## Calculated density of states near the Fermi level and lattice parameter a of crystals of space group I4/mmm that contain germanium

The table below gives the density of states near the Fermi level and lattice parameter a for 8 crystals of space group I4/mmm that contain germanium, all of them calculated with PBEsol in CP2K 2026.2.

```
crystal   DOS within 0.2 eV of the Fermi level (states/eV per atom)  a (Å)
MoGe2                                                           0.3  3.340
TaGe2                                                           0.3  3.384
NbGe2                                                           0.3  3.393
WGe2                                                            0.3  3.328
CoNi2Ge6                                                        0.4  4.037
CaPd2Ge2                                                        0.5  4.300
YNi2Ge2                                                         0.7  4.040
CaCo2Ge2                                                        0.5  3.944
```

As a rule, though not without exception, a crystal with a higher density of states near the Fermi level also has a larger lattice parameter a here. I find a departure from this tendency in YNi2Ge2 and CaPd2Ge2. The density of states near the Fermi level is 0.7 states/eV per atom for YNi2Ge2 and 0.5 states/eV per atom for CaPd2Ge2, so it is higher for YNi2Ge2, yet the lattice parameter a of YNi2Ge2, 4.040 Å, is smaller than the 4.300 Å of CaPd2Ge2. Of the crystals in the table, CaPd2Ge2 has the largest lattice parameter a, 4.300 Å, and WGe2 has the smallest, 3.328 Å.